# A survey of crystals of space group Cmmm by calculated net spin moment per atom, formation energy and volume per atom

Calculations with PBE+U in VASP 6.6.1 supply the net spin moment per atom, formation energy and volume per atom of the 12 crystals of space group Cmmm gathered in the following table. Unlike the other columns, the mean atomic mass comes from the formula, not from the calculations.

```
crystal      net moment per atom (μB)  mean atomic mass (u)  formation energy (eV/atom)  volume per atom (Å³)
NaV2F7                          0.000                  25.8                      -3.145                  13.0
Ba4TaCoO8                       0.000                  65.5                      -2.953                  16.1
RbMn2F7                         0.000                  32.8                      -2.824                  15.2
Sr4CoWO8                        0.214                  51.5                      -2.739                  14.6
MgTl2FeF6                       0.400                  60.3                      -2.737                  14.8
Sr4CoMoO8                       0.000                  45.2                      -2.682                  14.3
Rb4ZnCo3F12                     0.150                  40.6                      -2.663                  14.6
NaCr2Cu3F12                     0.222                  30.3                      -2.433                  12.8
Ca2Mn3O5                        1.396                  32.5                      -2.268                  13.6
Ba2NiCu2O5                      0.000                  54.0                      -1.731                  15.3
Eu2Mg16Pt7                      0.571                  82.3                      -0.619                  21.3
Gd5In11Ni6                      1.637                 109.2                      -0.396                  21.1
```

Broadly, the formation energy and the net spin moment per atom move in the same direction: the higher the one, the larger the other, with some exceptions. For Ba2NiCu2O5, the formation energy of -1.731 eV/atom exceeds the -2.737 eV/atom of MgTl2FeF6, yet its net spin moment per atom is smaller, 0.000 μB against 0.400 μB, contrary to the trend. These calculations leave open whether all of the crystals can be made. Some of them exist only on paper.